## Table of elastic constant C33 and lattice parameter a: crystals of space group P-3m1 that contain nitrogen

The elastic constant C33 and lattice parameter a below were calculated for 12 crystals of space group P-3m1 that contain nitrogen with PET-MAD-S 1.6, using UPET 0.3.1.

| crystal | C33 (GPa) | a (Å) |
|---|---|---|
| YAl2N3 | 511.55 | 3.0875 |
| TaNbN2 | 602.39 | 2.9675 |
| Hf2VN3 | 418.93 | 3.1610 |
| Sc2VN3 | 460.84 | 3.0617 |
| Zr2HfN3 | 338.65 | 3.2363 |
| ZrMoCN | 503.04 | 3.1052 |
| Ga2InN3 | 471.41 | 3.0865 |
| TiNbN2 | 610.40 | 2.9395 |
| WMo3N4 | 572.85 | 2.8372 |
| NbRuN2 | 427.26 | 3.0521 |
| Zr3HfMo2N6 | 529.37 | 3.0826 |
| Nb3CN2 | 313.14 | 3.1376 |

Crystals with a larger lattice parameter a mostly have a lower elastic constant C33. YAl2N3 and NbRuN2 break the pattern. The lattice parameter a of YAl2N3 is larger (3.0875 Å against 3.0521 Å), but its elastic constant C33 is higher (511.55 GPa against 427.26 GPa).